**Screening of films with (110) faces by density of states near the Fermi level and work function**

We ran PBEsol calculations in GPAW for 6 films with (110) faces. The table gives the resulting density of states near the Fermi level and work function for each of them. The geometries used here come from an earlier relaxation with r2SCAN.

| crystal | crystal structure | film | DOS within 0.2 eV of the Fermi level (states/eV per atom) | work function (eV) |
|---|---|---|---|---|
| ScH2(110) | fluorite | 10.0 Å | 0.27 | 2.3 |
| TaC(110) | rock salt | 11.0 Å | 0.37 | 4.2 |
| TiTaSi4(110) | F222 | 6.2 Å | 0.63 | 4.2 |
| Ta(110) | bcc | 7.0 Å | 1.31 | 4.9 |
| WAs(110) | I4_1md | 4.7 Å | 0.46 | 4.9 |
| RuO2(110) | rutile | 6.3 Å | 0.79 | 5.7 |

Sorting the table by density of states near the Fermi level shows that the work function mostly increases along with it, in the sense that a higher density of states near the Fermi level tends to go with a larger work function. Compare TiTaSi4(110) with WAs(110): the density of states near the Fermi level is higher for TiTaSi4(110) (0.63 states/eV per atom against 0.46 states/eV per atom), while the work function is smaller (4.2 eV against 4.9 eV). At the top of the range, the work function of RuO2(110) is largest, at 5.7 eV. At the bottom sits ScH2(110), with 2.3 eV.